Table 1 lists the density and mean nearest-neighbour distance of 7 crystals of space group Pm, calculated at the WC level with SIESTA 5.4.2. The column of mean atomic masses follows from the composition alone and required no calculation.

| crystal | density (g/cm³) | mean atomic mass (u) | mean nearest-neighbour distance (Å) |
|---|---|---|---|
| Pt4Si3Ge | 12.6 | 117.2 | 2.4474 |
| NiPdPt2Ge4 | 11.2 | 105.7 | 2.4535 |
| Ta2NbAsC2 | 10.7 | 92.3 | 2.2090 |
| Ta2W2Te6SeS | 9.2 | 133.9 | 2.6959 |
| CoPd3B4 | 9.0 | 52.7 | 2.0064 |
| Zr2HfPb3O9 | 8.7 | 75.1 | 2.1183 |
| Si7Ge9 | 4.0 | 53.1 | 2.4007 |

The mean nearest-neighbour distance ranges from 2.0064 Å for CoPd3B4 to 2.6959 Å for Ta2W2Te6SeS. Crystals with a higher mean atomic mass tend to have a larger mean nearest-neighbour distance as well. For Pt4Si3Ge and NiPdPt2Ge4, the trend does not hold: the mean atomic mass is 117.2 u for Pt4Si3Ge and 105.7 u for NiPdPt2Ge4, whereas the mean nearest-neighbour distance is 2.4474 Å and 2.4535 Å, respectively, so the mean nearest-neighbour distance of Pt4Si3Ge is smaller.